Listed below are 12 point defects in crystals that contain lutetium. For each, the defect formation energy, gap between filled and empty levels, outward shift of the neighbours and maximum shift of a host atom were calculated with PBE, using VASP.

```
crystal    crystal structure                                            defect  defect formation energy (eV)  gap between filled and empty levels (eV)  mean outward shift of neighbours (Å)  max. shift of a host atom (Å)
LuYTa2O8                  P2        Ta vacancy (site 2 of 2), cell of 23 atoms                          15.0                                       0.2                                  0.38                          0.978
LuAl3O6                   R3        Al vacancy (site 2 of 3), cell of 39 atoms                          11.1                                       0.0                                  0.22                          0.320
LuAlO3                    Cm        Lu vacancy (7-fold site), cell of 29 atoms                          11.7                                       0.0                                  0.21                          0.294
Lu2Si2O7                C2/m                      Si vacancy, cell of 32 atoms                          15.5                                       0.3                                  0.14                          0.476
LuBi2ClO4             P4/mmm               Bi-on-Lu antisite, cell of 32 atoms                           6.6                                       1.3                                  0.11                          0.109
La2LuY3O9                 Cm  La-on-Y antisite (site 1 of 3), cell of 30 atoms                           0.3                                       3.7                                  0.08                          0.141
RbLuO2                  R-3m                       O vacancy, cell of 27 atoms                           6.4                                       0.6                                  0.06                          0.064
Lu2CdS4               spinel                      Cd vacancy, cell of 27 atoms                           3.9                                       0.0                                  0.06                          0.060
RbLuSe2                 R-3m                      Rb vacancy, cell of 27 atoms                           2.5                                       0.0                                  0.01                          0.130
LuTaO4                  C2/c         O vacancy (4-fold site), cell of 23 atoms                           5.9                                       1.2                                 −0.01                          0.100
LuNiSb          half-Heusler                      Ni vacancy, cell of 23 atoms                           0.8                                       0.0                                 −0.04                          0.134
LuTaSi2O8                I-4         O vacancy (site 1 of 2), cell of 23 atoms                           5.3                                       1.7                                 −0.23                          0.239
```

In most cases, the crystal with the larger outward shift of the neighbours also has the higher defect formation energy. Some pairs break this pattern. The La-on-Y antisite in La2LuY3O9 and the O vacancy in LuTaO4 form an exception. The outward shift of the neighbours of the La-on-Y antisite in La2LuY3O9 is 0.08 Å, against −0.01 Å for the O vacancy in LuTaO4. The defect formation energy of the La-on-Y antisite in La2LuY3O9 is 0.3 eV, which is lower than the 5.9 eV of the O vacancy in LuTaO4.

The largest value of the defect formation energy is 15.5 eV, for the Si vacancy in Lu2Si2O7. The smallest is 0.3 eV, for the La-on-Y antisite in La2LuY3O9. The 9 crystals that contain oxygen have a mean defect formation energy of 8.6 eV. The other crystals have a mean of 2.4 eV.

Only neutral defects are considered. Their energies assume exchange of atoms with the pure elements.